# Summary of volume per atom, density and band gap across crystals that contain selenium

I've put the volume per atom, density and band gap of 9 crystals that contain selenium into the table below. The figures come from LAK calculations run in VASP. I worked out the mean atomic mass from each formula, so it isn't a product of the calculations.

```
crystal                    volume per atom (Å³)  density (g/cm³)  mean atomic mass (u)  band gap (eV)
CrSeO6 (P4/mmm)                          11.582            4.067                    28           0.00
CdHg2Se3 (P3m1)                          31.133            6.672                   125           0.00
Hg2TeSe (P-4m2)                          34.674            7.276                   152           0.00
IrSe2 (rutile)                           21.540            8.998                   117           0.00
KTaSe3 (cubic perovskite)                27.042            5.612                    91           0.00
ZnInAsSe (R3m)                           27.068            5.124                    84           0.82
Cd2SeS (P-4m2)                           28.447            4.901                    84           1.41
Na2Se (antifluorite)                     25.295            2.734                    42           3.02
Be4SeS3 (P-43m)                          15.343            2.857                    26           3.63
```

Hg2TeSe has the largest volume per atom in the table, at 34.674 Å³, and CrSeO6 the smallest, at 11.582 Å³. The table suggests that the volume per atom tends to be larger in crystals whose mean atomic mass is higher, at least as a rule. IrSe2 has a higher mean atomic mass than ZnInAsSe (117 u against 84 u), but its volume per atom, 21.540 Å³, is smaller than that of ZnInAsSe, 27.068 Å³.